## Calculated mean nearest-neighbour distance and surface energy of films with (110) faces

The table holds mean nearest-neighbour distance and surface energy for 18 films with (110) faces. The values come from MEAM calculations run in LAMMPS 22 Jul 2025.

| crystal | crystal structure | film | mean nearest-neighbour distance (Å) | surface energy (J/m²) |
|---|---|---|---|---|
| Ca(110) | fcc | 7.8 Å | 3.8376 | 0.475 |
| Fe(110) | bcc | 10.0 Å | 2.4603 | 2.350 |
| MnNi(110) | P4/mmm | 10.4 Å | 2.4489 | 1.181 |
| MnCo2Ni(110) | Pmm2 | 6.1 Å | 2.4559 | 1.646 |
| NiCu(110) | C2/m | 4.7 Å | 2.4294 | 1.750 |
| Ni4W(110) | I4/m | 12.0 Å | 2.4894 | 1.879 |
| NiPt(110) | P4/mmm | 11.5 Å | 2.5971 | 2.179 |
| AlNi(110) | CsCl type | 8.1 Å | 2.4910 | 1.650 |
| FePd(110) | P4/mmm | 9.4 Å | 2.6298 | 2.065 |
| CoPt(110) | P4/mmm | 3.8 Å | 2.5632 | 2.332 |
| AlN(110) | rock salt | 22.9 Å | 2.0232 | 2.699 |
| Ir(110) | fcc | 8.2 Å | 2.7106 | 3.059 |
| FeCo(110) | CsCl type | 12.1 Å | 2.4455 | 2.473 |
| AlPd(110) | P2_13 | 13.7 Å | 2.4815 | 1.537 |
| Ni(110) | fcc | 14.7 Å | 2.4616 | 2.031 |
| Co2Pd(110) | I4/mmm | 5.5 Å | 2.4677 | 2.176 |
| Al2Pt(110) | antifluorite | 16.8 Å | 2.5666 | 0.844 |
| Rh(110) | fcc | 13.4 Å | 2.6835 | 2.923 |

Sorting by mean nearest-neighbour distance gives no recognisable order in surface energy. Nearly equal mean nearest-neighbour distance does not mean nearly equal surface energy. For CoPt(110) and Al2Pt(110) the mean nearest-neighbour distance is 2.5632 Å and 2.5666 Å, the surface energy 2.332 J/m² and 0.844 J/m². The highest surface energy in the table belongs to Ir(110) (3.059 J/m²), the lowest to Ca(110) (0.475 J/m²).